Results for crystals that contain oxygen: degree of spin polarisation near the Fermi level, formation energy and maximum atomic spin moment

Below are the calculated degree of spin polarisation near the Fermi level, formation energy and maximum atomic spin moment of 8 crystals that contain oxygen. The calculations used PBE as implemented in SIESTA. The mean atomic mass in the table comes from the formula of each crystal rather than from the calculations.

| crystal | degree of spin polarisation (%) | mean atomic mass (u) | formation energy (eV/atom) | max. spin moment of an atom (μB) |
|---|---|---|---|---|
| TiTaMn2O6 (R3) | 92.09 | 43.5 | -2.3683 | 4.468 |
| TiMn2MoO6 (R3) | 100.00 | 35.0 | -2.0988 | 4.295 |
| RbYCr2O6 (P4/mmm) | 100.00 | 37.4 | -2.2959 | 1.888 |
| ZnCdNi2O4 (Cm) | 96.47 | 44.9 | -0.8335 | 1.570 |
| Sr2ZrRuO6 (P4/mmm) | 66.87 | 46.4 | -2.6225 | 1.354 |
| TiRuPb2O6 (I4/m) | 97.70 | 65.9 | -1.6766 | 1.276 |
| RbYV2O6 (P4/mmm) | 82.50 | 37.2 | -2.6389 | 0.945 |
| La2AlRuO6 (P4/mmm) | 24.94 | 50.2 | -2.6984 | 0.442 |

Crystals with a higher formation energy tend to have a higher degree of spin polarisation near the Fermi level as well, though not in every case. The comparison of ZnCdNi2O4 with RbYCr2O6 runs against the tendency: the formation energy of ZnCdNi2O4 is higher (-0.8335 eV/atom against -2.2959 eV/atom), whereas its degree of spin polarisation near the Fermi level is lower (96.47 % against 100.00 %). Averaged over the 3 crystals that contain ruthenium, the degree of spin polarisation near the Fermi level is 63.17 %, while the remaining crystals average 94.21 %.